### Volume per atom, density and formation energy of crystals of two elements

rSCAN calculations in GPAW 26.7.0 supply the volume per atom, density and formation energy for the 20 crystals of two elements of this table. Mean atomic masses come from the chemical formulas, not from the calculations.

```
crystal     structure  volume per atom (Å³)  density (g/cm³)  formation energy (eV/atom)  mean atomic mass (u)
SiC       zinc blende                 10.33              3.2                       −0.33                    20
AlSe        rock salt                 20.03              4.4                       −0.46                    53
BiTe         P6_3/mmc                 41.52              6.7                        0.13                   168
Cu2Ir       CdI2 type                 12.70             13.9                        0.06                   106
NaBr        rock salt                 26.26              3.3                       −1.89                    51
Ga2Pt    antifluorite                 17.37             10.7                       −0.64                   112
GeSe        rock salt                 22.10              5.7                       −0.14                    76
MoSi2          I4/mmm                 13.42              6.3                       −0.45                    51
BiTe        rock salt                 33.95              8.2                       −0.05                   168
TiC       zinc blende                 13.07              3.8                       −0.36                    30
Rh2Bi    antifluorite                 19.67             11.7                        0.08                   138
LiH         rock salt                  8.02              0.8                       −0.47                     4
Ag3Pb           Fm-3m                 20.08             11.0                        0.09                   133
CdO         rock salt                 12.99              8.2                       −1.24                    64
BiTe      zinc blende                 46.59              6.0                        0.24                   168
RhSn2        fluorite                 21.38              8.8                       −0.39                   113
ReC2         P6_3/mmc                  9.58             12.1                        1.37                    70
InSe        rock salt                 25.15              6.4                       −0.54                    97
In2Ag    antifluorite                 24.04              7.8                       −0.06                   113
Nb3Al           Pm-3n                 17.32              7.3                       −0.23                    76
```

As a rule, the volume per atom is larger where the mean atomic mass is higher, with some exceptions. Ga2Pt has a higher mean atomic mass than NaBr (112 u against 51 u). Its volume per atom, at 17.37 Å³, is nevertheless smaller than the 26.26 Å³ of NaBr. The volume per atom ranges from 8.02 Å³ for LiH to 46.59 Å³ for BiTe (zinc blende). Averaged over the 3 crystals that contain tellurium, the volume per atom is 40.69 Å³, against 17.27 Å³ for the rest.